This table covers 14 crystals that contain nickel. Its columns give the Young's modulus and Poisson's ratio, computed with SevenNet-l3i5 using SevenNet.

```
crystal           structure  Young's modulus (GPa)  Poisson's ratio
GaNiAgPd                 Cm                  60.20             0.42
Co2NiIrGe2            P-4m2                  81.57             0.42
NiMo                 P4/mmm                 160.65             0.40
AlCoNi         half-Heusler                  81.69             0.40
Ni6IrRuSi6Ge2            R3                  92.15             0.40
ZnNiAgPd                 Cm                 101.22             0.37
ZrHfCoNi3Si4             P2                 152.91             0.37
ZrHfCo2Ni2Si4          C2/m                 158.99             0.36
Ni3PtAs8                R-3                 109.97             0.35
Al3CoNiRu             P-3m1                 169.03             0.34
Ni2Pd             CdI2 type                 171.54             0.34
LaNi2Pt3               Cmmm                 151.25             0.33
ZrNiO3                  R3c                 167.87             0.33
CoNi4                  I4/m                 253.71             0.31
```

The Young's modulus and the Poisson's ratio tend to go opposite ways. A higher Young's modulus usually comes with a lower Poisson's ratio. There can be exceptions. NiMo and Ni3PtAs8 break the pattern. The Young's modulus of NiMo is higher: 160.65 GPa against 109.97 GPa. But its Poisson's ratio is higher: 0.40 against 0.35.

Likewise for ZrHfCo2Ni2Si4 compared with LaNi2Pt3. The higher Young's modulus belongs to ZrHfCo2Ni2Si4, with 158.99 GPa against 151.25 GPa. Its Poisson's ratio should then follow the tendency. Instead it is higher, with 0.36 against 0.33 for LaNi2Pt3. CoNi4 has the highest Young's modulus here, 253.71 GPa. GaNiAgPd has the lowest, 60.20 GPa.

Calculations like these do not tell us whether all of these crystals can be made. Some of them exist only on paper.